# Volume per atom, density of states near the Fermi level and density of crystals that contain silver

The table lists volume per atom, density of states near the Fermi level and density for 15 crystals that contain silver, calculated with optB86b-vdW in VASP 6.6.1. The mean atomic mass is not calculated but follows from the formula.

| crystal | structure | volume per atom (Å³) | mean atomic mass (u) | DOS within 0.2 eV of the Fermi level (states/eV per atom) | density (g/cm³) |
|---|---|---|---|---|---|
| Al5Ag | C2/m | 16.61 | 40.5 | 0.385 | 4.05 |
| AgSiB | P6_3/mmc | 14.14 | 48.9 | 0.155 | 5.75 |
| AlCu2Ag | P4mm | 13.81 | 65.5 | 0.265 | 7.87 |
| Ti2Cu3Ag | P3m1 | 14.31 | 65.7 | 0.840 | 7.63 |
| AlAg | P3m1 | 16.68 | 67.4 | 0.266 | 6.71 |
| AgWO3 | cubic perovskite | 12.01 | 67.9 | 0.235 | 9.40 |
| Zr2Cu3Ag | P3m1 | 16.49 | 80.2 | 0.644 | 8.07 |
| In2Ni3Ag | P-6m2 | 16.73 | 85.6 | 0.572 | 8.50 |
| ScAg2 | I4/mmm | 18.36 | 86.9 | 0.404 | 7.86 |
| SrGa2Ag3 | P6/mmm | 20.78 | 91.8 | 0.486 | 7.33 |
| Ta2Cu3Ag | P3m1 | 15.08 | 110.1 | 0.641 | 12.12 |
| CoAgSn8 | C222 | 23.99 | 111.6 | 0.473 | 7.73 |
| TaAg3 | Cu3Au type | 17.54 | 126.1 | 1.830 | 11.94 |
| InAgAuPd | P3m1 | 17.97 | 131.5 | 0.340 | 12.15 |
| AgAu5 | R32 | 17.45 | 182.1 | 0.304 | 17.33 |

Of all entries, CoAgSn8 has the largest volume per atom and AgWO3 the smallest volume per atom, at 23.99 Å³ and 12.01 Å³. Crystals with a higher mean atomic mass mostly have a larger volume per atom. Compared with Al5Ag, AgWO3 has the higher mean atomic mass (67.9 u against 40.5 u), yet its volume per atom of 12.01 Å³ is smaller than the 16.61 Å³ of Al5Ag. AgAu5 and SrGa2Ag3 also depart from the tendency: the mean atomic mass of AgAu5 is higher (182.1 u against 91.8 u), but its volume per atom is smaller (17.45 Å³ against 20.78 Å³). Mean volume per atom: 14.92 Å³ for the 4 crystals that contain copper, 17.48 Å³ for the rest.